### Calculated formation energy and mean nearest-neighbour distance for crystals of space group Ama2

The following 15 crystals of space group Ama2 were calculated with MACE-MPA-0. The program was MACE 0.3.16. The table shows their formation energy and mean nearest-neighbour distance. The mean atomic mass depends only on the formula. It is therefore not an outcome of the calculations.

```json
[
  {"crystal": "CaCO3", "mean atomic mass (u)": 20.0, "formation energy (eV/atom)": -2.413, "mean nearest-neighbour distance (Å)": 1.51},
  {"crystal": "CdCu2SiO4", "mean atomic mass (u)": 41.4, "formation energy (eV/atom)": -1.313, "mean nearest-neighbour distance (Å)": 1.83},
  {"crystal": "KLi2AuO2", "mean atomic mass (u)": 47.0, "formation energy (eV/atom)": -1.187, "mean nearest-neighbour distance (Å)": 2.05},
  {"crystal": "CdCu2SiS4", "mean atomic mass (u)": 49.5, "formation energy (eV/atom)": -0.377, "mean nearest-neighbour distance (Å)": 2.22},
  {"crystal": "CdCu2GeS4", "mean atomic mass (u)": 55.0, "formation energy (eV/atom)": -0.314, "mean nearest-neighbour distance (Å)": 2.30},
  {"crystal": "GaInAg2S4", "mean atomic mass (u)": 66.1, "formation energy (eV/atom)": -0.402, "mean nearest-neighbour distance (Å)": 2.39},
  {"crystal": "Ti2NiSn", "mean atomic mass (u)": 68.3, "formation energy (eV/atom)": -0.286, "mean nearest-neighbour distance (Å)": 2.63},
  {"crystal": "CdCu2SiSe4", "mean atomic mass (u)": 72.9, "formation energy (eV/atom)": -0.281, "mean nearest-neighbour distance (Å)": 2.39},
  {"crystal": "CdAg2SiSe4", "mean atomic mass (u)": 84.0, "formation energy (eV/atom)": -0.376, "mean nearest-neighbour distance (Å)": 2.44},
  {"crystal": "AlInAg2Se4", "mean atomic mass (u)": 84.2, "formation energy (eV/atom)": -0.499, "mean nearest-neighbour distance (Å)": 2.49},
  {"crystal": "AlCuTe2", "mean atomic mass (u)": 86.4, "formation energy (eV/atom)": -0.336, "mean nearest-neighbour distance (Å)": 2.60},
  {"crystal": "TaNb2Sb", "mean atomic mass (u)": 122.1, "formation energy (eV/atom)": -0.235, "mean nearest-neighbour distance (Å)": 2.73},
  {"crystal": "Ta2NbSb", "mean atomic mass (u)": 144.1, "formation energy (eV/atom)": -0.167, "mean nearest-neighbour distance (Å)": 2.72},
  {"crystal": "SnPb2Te4", "mean atomic mass (u)": 149.1, "formation energy (eV/atom)": -0.273, "mean nearest-neighbour distance (Å)": 2.93},
  {"crystal": "TaW3", "mean atomic mass (u)": 183.1, "formation energy (eV/atom)": 0.059, "mean nearest-neighbour distance (Å)": 2.62}
]
```

On the whole, the mean nearest-neighbour distance is larger where the mean atomic mass is higher. This is a tendency, not a law. Not every pair follows this. AlInAg2Se4 has a mean atomic mass of 84.2 u, and Ti2NiSn one of 68.3 u. The mean nearest-neighbour distance of AlInAg2Se4 is smaller, however, at 2.49 Å compared with 2.63 Å.